Comparing electron affinity and ionisation energy in films that contain scandium

Here we look at 7 films that contain scandium. For each one, the table gives the electron affinity and ionisation energy, calculated with RPBE using SIESTA. The crystal structures used here were relaxed beforehand with a different method, PBEsol.

```
crystal          crystal structure    film  electron affinity (eV)  ionisation energy (eV)
ScPO4(110)                I4_1/amd   9.3 Å                   3.419                    7.61
ScInN2(010)                 Pna2_1   7.0 Å                   2.308                    3.99
YSc2N3(110)                 I4/mmm   9.3 Å                   2.662                    2.71
YSc2InN4(100)                I-4m2  11.5 Å                   2.221                    3.29
MgScGaO4(11-20)                R3m   6.6 Å                   2.169                    5.62
NaScO2(11-20)                 R-3m   9.4 Å                   0.692                    4.09
Sc2AlN3(010)                  C2/c   9.3 Å                   2.863                    3.70
```

Of all the crystals in the table, ScPO4(110) has the largest electron affinity, at 3.419 eV, and NaScO2(11-20) has the smallest electron affinity, at 0.692 eV. It is natural to ask whether the ionisation energy and the electron affinity are linked. For the crystals in this table, there is no clear sign that they are.